### Tabulated maximum atomic spin moment and distance to the site's neighbours for point defects in crystals that contain gallium

Collected below are the maximum atomic spin moment and distance to the site's neighbours of 8 point defects in crystals that contain gallium, obtained from PBE calculations carried out with GPAW.

```json
[
  {"crystal": "AlGaSbAs", "crystal structure": "Pmm2", "defect": "12.5% Ti, −3% biaxial strain in the (001) plane", "max. spin moment of an atom (μB)": 0.613, "mean distance to neighbours (Å)": 2.599},
  {"crystal": "GaF3", "crystal structure": "R-3c", "defect": "Fe-doped, cell of 32 atoms", "max. spin moment of an atom (μB)": 4.160, "mean distance to neighbours (Å)": 1.960},
  {"crystal": "GaSe", "crystal structure": "–", "defect": "5.56% As, sheet", "max. spin moment of an atom (μB)": 0.156, "mean distance to neighbours (Å)": 2.444},
  {"crystal": "GaInS3", "crystal structure": "Cm", "defect": "16.7% Ti", "max. spin moment of an atom (μB)": 0.609, "mean distance to neighbours (Å)": 2.349},
  {"crystal": "GaS", "crystal structure": "–", "defect": "5.56% As, sheet", "max. spin moment of an atom (μB)": 0.167, "mean distance to neighbours (Å)": 2.423},
  {"crystal": "GaCuSe2", "crystal structure": "I-42d", "defect": "Ni-doped, cell of 32 atoms", "max. spin moment of an atom (μB)": 0.705, "mean distance to neighbours (Å)": 2.370},
  {"crystal": "GaAgSe2", "crystal structure": "I-42d", "defect": "As-doped, cell of 32 atoms", "max. spin moment of an atom (μB)": 0.151, "mean distance to neighbours (Å)": 2.514},
  {"crystal": "MnGa2S4", "crystal structure": "–", "defect": "Fe-doped, sheet, cell of 28 atoms", "max. spin moment of an atom (μB)": 3.781, "mean distance to neighbours (Å)": 2.286}
]
```

The table shows a general tendency for the distance to the site's neighbours to decrease with increasing maximum atomic spin moment, even if individual crystals depart from it. A comparison of AlGaSbAs with 12.5% Ti with GaSe with 5.56% As runs the other way. With 0.613 μB against 0.156 μB, the maximum atomic spin moment of AlGaSbAs with 12.5% Ti is larger, while its distance to the site's neighbours, 2.599 Å against 2.444 Å, is larger. The 3 crystals that contain selenium have a mean maximum atomic spin moment of 0.337 μB, compared with 1.866 μB for the rest. At the upper end of the maximum atomic spin moment values stands Fe-doped GaF3 with 4.160 μB. The lower end is held by As-doped GaAgSe2, with 0.151 μB.